# Crystals of space group P-43m that contain selenium: Poisson's ratio, lattice parameter a, elastic constant C44 and band gap

Each of the 14 crystals of space group P-43m that contain selenium below appears with its Poisson's ratio, lattice parameter a, elastic constant C44 and band gap, computed with PBEsol in Quantum ESPRESSO.

| crystal | Poisson's ratio | a (Å) | C44 (GPa) | band gap (eV) |
|---|---|---|---|---|
| Mg3PbSe4 | 0.45 | 6.1474 | 4 | 1.34 |
| Na3CaBiSe4 | 0.41 | 6.5531 | 5 | 1.92 |
| Cs4SeS4 | 0.29 | 6.9035 | 6 | 1.47 |
| Hg4TeSe3 | 0.37 | 6.2372 | 20 | 0.00 |
| NbCu3Se4 | 0.25 | 5.5686 | 20 | 1.33 |
| Mg3HgSe4 | 0.36 | 5.9837 | 21 | 1.31 |
| Hg4SeS3 | 0.38 | 5.9471 | 23 | 0.00 |
| Mg3ZnSe4 | 0.35 | 5.8597 | 24 | 2.08 |
| Cd4SeS3 | 0.37 | 5.8972 | 25 | 0.81 |
| ZnCd3Se4 | 0.35 | 5.9718 | 25 | 0.59 |
| Cu3PSe4 | 0.36 | 5.4369 | 33 | 0.00 |
| Zn4TeSe3 | 0.31 | 5.7449 | 37 | 0.99 |
| Zn4SeS3 | 0.31 | 5.4246 | 46 | 1.79 |
| Be4SeS3 | 0.22 | 4.9122 | 78 | 2.43 |

In general, a higher elastic constant C44 goes with a smaller lattice parameter a in this table, though not in every case. For ZnCd3Se4 and NbCu3Se4, the tendency is reversed. Although ZnCd3Se4 has the higher elastic constant C44 (25 GPa against 20 GPa), its lattice parameter a of 5.9718 Å is larger than that of NbCu3Se4, 5.5686 Å. Replacing one element by the next heavier member of its group lowers the elastic constant C44 each time: Zn4SeS3 46 GPa, Cd4SeS3 25 GPa, Hg4SeS3 23 GPa. Of all entries, Be4SeS3 has the highest elastic constant C44 (78 GPa) and Mg3PbSe4 the lowest (4 GPa).